For 7 gallium-doped crystals we have calculated the maximum gap near the Fermi level and maximum atomic spin moment with PBE, using VASP, and the results are collected in the following table.

<table>
<tr><th>crystal</th><th>crystal structure</th><th>defect</th><th>max. gap near the Fermi level (eV)</th><th>max. spin moment of an atom (μB)</th></tr>
<tr><td>VCr2AlO6</td><td>R3</td><td>Ga-doped, cell of 40 atoms</td><td>0.6</td><td>2.893</td></tr>
<tr><td>PbSbClO2</td><td>Cmcm</td><td>Ga-doped, cell of 30 atoms</td><td>1.1</td><td>0.378</td></tr>
<tr><td>CdI2</td><td>–</td><td>Ga-doped, sheet, cell of 36 atoms</td><td>1.2</td><td>0.292</td></tr>
<tr><td>GeSnSe4</td><td>I-4</td><td>Ga-doped, +1.5% biaxial strain in the (001) plane, cell of 30 atoms</td><td>1.4</td><td>0.072</td></tr>
<tr><td>V2Zn3O8</td><td>Cmce</td><td>Ga-doped, cell of 26 atoms</td><td>2.7</td><td>0.271</td></tr>
<tr><td>Si2SnO6</td><td>C2</td><td>Ga-doped, cell of 36 atoms</td><td>3.2</td><td>0.132</td></tr>
<tr><td>Mg2TiGeO6</td><td>R3</td><td>Ga-doped, cell of 40 atoms</td><td>3.2</td><td>0.082</td></tr>
</table>

The maximum atomic spin moment spans a range from 0.072 μB for Ga-doped GeSnSe4 up to 2.893 μB for Ga-doped VCr2AlO6. The maximum gap near the Fermi level tends to run against the maximum atomic spin moment. Crystals whose maximum atomic spin moment is larger mostly show a smaller maximum gap near the Fermi level, though not in every case. Compare Ga-doped Si2SnO6 with Ga-doped GeSnSe4. The maximum atomic spin moment is 0.132 μB for Ga-doped Si2SnO6 and 0.072 μB for Ga-doped GeSnSe4, so that of Ga-doped Si2SnO6 is larger. Even so, the maximum gap near the Fermi level of Ga-doped Si2SnO6, 3.2 eV, is larger than that of Ga-doped GeSnSe4, 1.4 eV.